The table lists the formation energy, maximum zone-centre phonon frequency without LO shift and band gap of 10 crystals that contain oxygen, calculated with PBEsol in VASP.

```
crystal            formation energy (eV/atom)  max. phonon at Γ, no LO shift (cm⁻¹)  band gap (eV)
LaLuCO (R3m)                            -1.60                                530.38            0.0
InCu3O2 (Cmce)                          -0.44                                630.55            0.0
Li2AuAsO4 (P-42m)                       -1.31                                743.66            0.2
GaAsO3 (R3m)                            -1.54                                746.12            2.6
HfSn3O6 (P4/mmm)                        -1.95                                776.88            1.8
Ca2ZnWO6 (I4/m)                         -2.52                                843.45            3.0
Sr3Ta2O8 (R-3m)                         -3.02                                891.08            4.1
Ag2SiO3 (Cmcm)                          -1.42                               1076.82            1.0
Mg2N2O7 (C2/m)                          -0.98                               1207.38            0.3
SiO2 (P6_522)                           -2.88                               1239.42            5.7
```

The band gap tends to fall as the formation energy rises. Compare Mg2N2O7 with LaLuCO: the formation energy is -0.98 eV/atom and -1.60 eV/atom, so Mg2N2O7 has the higher formation energy. The band gap of Mg2N2O7 (0.3 eV) is nevertheless larger than that of LaLuCO (0.0 eV).